**Computed band gap, minimum optical phonon frequency, maximum zone-centre phonon frequency without LO shift and mean nearest-neighbour distance of crystals that contain magnesium**

We calculate the band gap, minimum optical phonon frequency, maximum zone-centre phonon frequency without LO shift and mean nearest-neighbour distance of 6 crystals that contain magnesium with r2SCAN, using VASP, and collect the results in the table below.

| crystal | structure | band gap (eV) | min. optical phonon at Γ (cm⁻¹) | max. phonon at Γ, no LO shift (cm⁻¹) | mean nearest-neighbour distance (Å) |
|---|---|---|---|---|---|
| Mg2TeS | I-42d | 3.117 | 72.73 | 330.3 | 2.549 |
| CaMg2As2 | P-3m1 | 1.668 | 114.82 | 283.6 | 2.728 |
| Mg3P2 | Pn-3m | 1.392 | 36.17 | 393.6 | 2.590 |
| MgCd2O3 | P-3m1 | 1.186 | 98.05 | 522.2 | 2.249 |
| MgAlHC | P4/mmm | 0.000 | 199.30 | 925.3 | 2.131 |
| MgAl | P4/mmm | 0.000 | 217.23 | 290.7 | 2.969 |

MgAl has the largest mean nearest-neighbour distance in the table (2.969 Å), and MgAlHC has the smallest mean nearest-neighbour distance (2.131 Å). In most cases a larger mean nearest-neighbour distance comes with a lower maximum zone-centre phonon frequency without LO shift. Mg3P2 departs from this tendency. Its mean nearest-neighbour distance is larger than that of Mg2TeS (2.590 Å against 2.549 Å), but its maximum zone-centre phonon frequency without LO shift is higher (393.6 cm⁻¹ against 330.3 cm⁻¹).